In the table that follows, 16 crystals that contain nitrogen are listed together with their mean nearest-neighbour distance, density and minimum direct gap, as calculated with PBEsol in Quantum ESPRESSO 7.5. The mean atomic mass given in the table is not a result of the calculations but follows directly from the formula.

\begin{tabular}{lrrrr}
\hline
crystal & mean nearest-neighbour distance (Å) & mean atomic mass (u) & density (g/cm³) & minimum direct gap (eV) \\
\hline
H4BrN (P-43m) & 1.269 & 16 & 2.612 & 4.25 \\
ScAl2BN4 (Pm) & 1.761 & 21 & 3.461 & 2.51 \\
Al7GaN8 (Pmm2) & 1.897 & 23 & 3.626 & 3.14 \\
Mg6SbPN2 (P4/mmm) & 2.283 & 33 & 3.538 & 1.25 \\
YAl2GaN4 (Cm) & 1.940 & 34 & 4.483 & 2.66 \\
ScAl2InN4 (Cm) & 1.944 & 34 & 4.461 & 2.39 \\
Sc6AsN5 (P31m) & 2.120 & 35 & 3.717 & 1.74 \\
Al2Ga3InN6 (Pm) & 1.925 & 38 & 5.466 & 1.44 \\
YSc4InN6 (Pm) & 2.233 & 39 & 5.434 & 0.47 \\
Sr2CN2Cl2 (C2/m) & 2.119 & 41 & 3.301 & 4.67 \\
Al3GaAs2N2 (P-4m2) & 2.150 & 41 & 4.272 & 0.60 \\
Mg3SbN (Pm-3m) & 2.351 & 42 & 4.233 & 0.96 \\
SrZrN2 (R-3m) & 2.351 & 52 & 6.032 & 0.66 \\
ZnSnN2 (R-3m) & 2.222 & 53 & 7.894 & 0.73 \\
GaIn3N4 (R-3m) & 2.255 & 59 & 8.327 & 0.41 \\
La4H3N3 (P2/m) & 2.441 & 60 & 5.933 & 1.16 \\
\hline
\end{tabular}

Crystals with a higher density tend to have a smaller minimum direct gap. Comparison of YAl2GaN4 with Mg6SbPN2 shows a departure from this pattern. The density of YAl2GaN4 is higher (4.483 g/cm³ compared with 3.538 g/cm³), whereas its minimum direct gap is larger (2.66 eV compared with 1.25 eV).

Al2Ga3InN6 and Al3GaAs2N2 constitute a further case in which the tendency is not obeyed. Despite the higher density of Al2Ga3InN6 (5.466 g/cm³, as against 4.272 g/cm³), the minimum direct gap calculated for Al2Ga3InN6, 1.44 eV, is larger than the 0.60 eV of Al3GaAs2N2. The minimum direct gap ranges from 0.41 eV for GaIn3N4 to 4.67 eV for Sr2CN2Cl2.